**Current results on ionisation energy and electron affinity for films that contain nitrogen**

In this round I calculated ionisation energy and electron affinity for 8 films that contain nitrogen using GPAW 26.7.0 with RPBE, and I list the values here. Before these calculations, the structures had been relaxed with LDA.

```
crystal         crystal structure                    film  ionisation energy (eV)  electron affinity (eV)
YScAl2N4(110)                   –   8 Å, Y at the surface                     1.7                   1.559
LuScAl2N4(110)                  –  8 Å, Lu at the surface                     2.2                   1.676
ScAlN2(110)                     –  8 Å, Sc at the surface                     3.4                   1.970
ScInN2(010)                  Pmmn                   9.0 Å                     3.9                   2.370
GaInAsN(11-20)                R3m                   7.1 Å                     4.4                   4.177
Os2P2NCl(010)                  Pc                   5.6 Å                     4.7                   4.539
ScAl2GaN4(110)                  –  8 Å, Ga at the surface                     4.7                   3.356
Si2N2O(010)                Cmc2_1                   5.5 Å                     6.2                   3.421
```

Broadly, a crystal with a larger electron affinity also has a higher ionisation energy in these results. The trend does not hold for GaInAsN(11-20) and ScAl2GaN4(110). Although the electron affinity of GaInAsN(11-20) is larger (4.177 eV compared with 3.356 eV), its ionisation energy of 4.4 eV is lower than the 4.7 eV of ScAl2GaN4(110).